Mean nearest-neighbour distance and minimum direct gap of crystals of three elements

The table below lists the mean nearest-neighbour distance and minimum direct gap of 9 crystals of three elements, calculated with PBE in VASP. The mean atomic mass in the table is not a calculated result. It follows directly from the formula.

```json
[
  {"crystal": "CrHO2 (Pnma)", "mean nearest-neighbour distance (Å)": 1.3966, "mean atomic mass (u)": 21.25, "minimum direct gap (eV)": 1.487},
  {"crystal": "CaAlF5 (C2/c)", "mean nearest-neighbour distance (Å)": 1.8755, "mean atomic mass (u)": 23.15, "minimum direct gap (eV)": 7.142},
  {"crystal": "ZrGeO4 (P2/c)", "mean nearest-neighbour distance (Å)": 1.9324, "mean atomic mass (u)": 37.98, "minimum direct gap (eV)": 3.416},
  {"crystal": "GeSnO4 (P-6m2)", "mean nearest-neighbour distance (Å)": 1.7982, "mean atomic mass (u)": 42.56, "minimum direct gap (eV)": 1.676},
  {"crystal": "Hf3Si3N8 (C2)", "mean nearest-neighbour distance (Å)": 1.8061, "mean atomic mass (u)": 52.27, "minimum direct gap (eV)": 1.867},
  {"crystal": "CeSO (half-Heusler)", "mean nearest-neighbour distance (Å)": 2.6428, "mean atomic mass (u)": 62.73, "minimum direct gap (eV)": 1.179},
  {"crystal": "PbSnS3 (R3m)", "mean nearest-neighbour distance (Å)": 2.6425, "mean atomic mass (u)": 84.42, "minimum direct gap (eV)": 0.710},
  {"crystal": "LiSbTe2 (R-3m)", "mean nearest-neighbour distance (Å)": 3.0479, "mean atomic mass (u)": 95.97, "minimum direct gap (eV)": 0.773},
  {"crystal": "PtPbBr6 (R-3m)", "mean nearest-neighbour distance (Å)": 2.5790, "mean atomic mass (u)": 110.21, "minimum direct gap (eV)": 1.182}
]
```

Looking at the minimum direct gap, PbSnS3 is at the low end of the table with 0.710 eV and CaAlF5 at the high end with 7.142 eV. The mean atomic mass mostly falls as the minimum direct gap rises.

ZrGeO4 does not fit this tendency. Its minimum direct gap is larger than that of CrHO2 (3.416 eV against 1.487 eV), yet its mean atomic mass is higher (37.98 u against 21.25 u). The same break in the trend shows up for PtPbBr6 and PbSnS3. Although PtPbBr6 has the larger minimum direct gap of the two (1.182 eV versus 0.710 eV), its mean atomic mass (110.21 u) is higher than that of PbSnS3 (84.42 u). Although the minimum direct gap is almost the same for CeSO and PtPbBr6, at 1.179 eV and 1.182 eV, the mean atomic mass differs clearly: 62.73 u against 110.21 u.